## Table: mean nearest-neighbour distance and density of states near the Fermi level of crystals of four elements

Below are mean nearest-neighbour distance and density of states near the Fermi level of 13 crystals of four elements. All values come from PBE+D3(BJ) calculations run in GPAW.

| crystal | structure | mean nearest-neighbour distance (Å) | DOS within 0.2 eV of the Fermi level (states/eV per atom) |
|---|---|---|---|
| PtMoTe2Se2 | P3m1 | 2.6036 | 0.46 |
| ZrTiP2Cl2 | Pmm2 | 2.4967 | 0.16 |
| HfWSe2S2 | P3m1 | 2.5214 | 0.16 |
| PtSnSe2S2 | C2/m | 2.4855 | 0.06 |
| NbWTe2S2 | P-6m2 | 2.6116 | 0.67 |
| TaMoTe3S | P3m1 | 2.6433 | 0.62 |
| ZrMoPI | Pmm2 | 2.6412 | 0.54 |
| ScNbSb2Cl2 | P-6m2 | 2.7878 | 0.76 |
| TiAl2PbO6 | P-3m1 | 1.9209 | 0.42 |
| ScCuBr2F2 | P4mm | 2.2942 | 0.16 |
| ZrReTeS3 | P3m1 | 2.5284 | 0.88 |
| VSbP2Cl2 | P-6m2 | 2.5932 | 0.52 |
| Zn2HgAsP | P4mm | 2.5103 | 0.33 |

Where the mean nearest-neighbour distance is larger, the density of states near the Fermi level is higher in most cases. The comparison between ZrMoPI and ZrReTeS3 breaks the pattern. The mean nearest-neighbour distance is 2.6412 Å for ZrMoPI and 2.5284 Å for ZrReTeS3, but the density of states near the Fermi level of ZrMoPI, 0.54 states/eV per atom, is lower than the 0.88 states/eV per atom found for ZrReTeS3.

Of the entries, 4 contain tellurium. Their density of states near the Fermi level averages 0.66 states/eV per atom, that of the others 0.35 states/eV per atom. Of all entries, ZrReTeS3 has the highest density of states near the Fermi level at 0.88 states/eV per atom, while PtSnSe2S2 has the lowest at 0.06 states/eV per atom. With almost equal mean nearest-neighbour distance, 2.5214 Å for HfWSe2S2 and 2.5284 Å for ZrReTeS3, the two still differ clearly in density of states near the Fermi level, at 0.16 states/eV per atom and 0.88 states/eV per atom.